In the table below are the band gaps of 6 crystals of space group Cm that contain tin. These values were not taken from elsewhere but calculated by us with optB88-vdW in VASP. The geometries entering these calculations come from an earlier relaxation with PBE. We list the mean atomic mass only for reference, since it follows from the chemical formula and not from the calculations.

```
crystal       band gap (eV)  mean atomic mass (u)
Si9Sn                  0.45                 37.15
Y2GeSnO7               3.27                 43.74
GeSn3O8                0.53                 46.40
Si3Ge3Sn2              0.00                 67.45
Sr2Sn2As3Cl3           0.00                 74.38
SnPb3TeSe3             0.00                138.10
```

On average, the band gap is 1.27 eV among the 3 crystals that contain germanium, compared with 0.15 eV among the rest of the table. There is a general tendency for the mean atomic mass to be lower where the band gap is larger, even if not every crystal follows it. Against this trend, Y2GeSnO7 combines a larger band gap than Si9Sn (3.27 eV versus 0.45 eV) with a mean atomic mass that is higher (43.74 u versus 37.15 u).